**Computed change in volume per atom and distance to the site's neighbours for point defects in crystals that contain tin**

The following 16 point defects in crystals that contain tin are shown with change in volume per atom and distance to the site's neighbours. The calculations used GFN1-xTB and were run in tblite 0.8.0.

<table>
<tr><th>crystal</th><th>crystal structure</th><th>defect</th><th>change in volume (%)</th><th>mean distance to neighbours (Å)</th></tr>
<tr><td>Si2Ge13Sn</td><td>P3m1</td><td>Bi-doped, cell of 48 atoms</td><td>1.0</td><td>2.773</td></tr>
<tr><td>Si3GeSn2</td><td>P3m1</td><td>25% Bi</td><td>1.9</td><td>2.765</td></tr>
<tr><td>SiGe4Sn</td><td>P3m1</td><td>Bi-doped, cell of 24 atoms</td><td>2.0</td><td>2.763</td></tr>
<tr><td>Ge7Sn3</td><td>Cm</td><td>11.1% Sb</td><td>0.1</td><td>2.718</td></tr>
<tr><td>Si2Sn</td><td>I-4m2</td><td>In-doped, cell of 30 atoms</td><td>-0.6</td><td>2.662</td></tr>
<tr><td>Sn</td><td>diamond</td><td>Ge-doped, cell of 32 atoms</td><td>-1.4</td><td>2.656</td></tr>
<tr><td>SiGe2Sn</td><td>P3m1</td><td>Sb-doped, +2% biaxial strain in the (0001) plane, cell of 36 atoms</td><td>-0.3</td><td>2.629</td></tr>
<tr><td>Si2GeSn</td><td>R3m</td><td>Sb-doped, cell of 28 atoms</td><td>-0.4</td><td>2.628</td></tr>
<tr><td>Si5Sn</td><td>I-4m2</td><td>Sb-doped, cell of 30 atoms</td><td>-0.7</td><td>2.615</td></tr>
<tr><td>SiSn7</td><td>P-43m</td><td>P-doped, cell of 32 atoms</td><td>-0.2</td><td>2.609</td></tr>
<tr><td>Si2Ge5Sn3</td><td>R3m</td><td>6.67% As</td><td>0.0</td><td>2.609</td></tr>
<tr><td>Ge2Sn</td><td>P3m1</td><td>Si-doped, cell of 24 atoms</td><td>-0.2</td><td>2.602</td></tr>
<tr><td>Ge5Sn7</td><td>Pmm2</td><td>20% As</td><td>-1.0</td><td>2.570</td></tr>
<tr><td>SiGe5Sn2</td><td>P3m1</td><td>As-doped, cell of 32 atoms</td><td>-1.3</td><td>2.510</td></tr>
<tr><td>Si3Ge5Sn2</td><td>R3m</td><td>16.7% Ga</td><td>-0.7</td><td>2.495</td></tr>
<tr><td>Si3Sn</td><td>P2/m</td><td>16.7% P</td><td>-2.3</td><td>2.477</td></tr>
</table>

Of these crystals, Bi-doped Si2Ge13Sn has the largest distance to the site's neighbours, at 2.773 Å. Si3Sn with 16.7% P has the smallest distance to the site's neighbours, at 2.477 Å. A larger change in volume per atom goes with a larger distance to the site's neighbours in most cases here. Not every pair fits. For Si-doped Ge2Sn the change in volume per atom is -0.2 %, for Ge-doped Sn it is -1.4 %, so Si-doped Ge2Sn has the larger change in volume per atom. Its distance to the site's neighbours, 2.602 Å, is still smaller than that of Ge-doped Sn, 2.656 Å. Si2Ge5Sn3 with 6.67% As against In-doped Si2Sn is a further exception. For Si2Ge5Sn3 with 6.67% As the change in volume per atom is 0.0 %, for In-doped Si2Sn it is -0.6 %, so Si2Ge5Sn3 with 6.67% As has the larger change in volume per atom. The distance to the site's neighbours of Si2Ge5Sn3 with 6.67% As is 2.609 Å, which is smaller than 2.662 Å.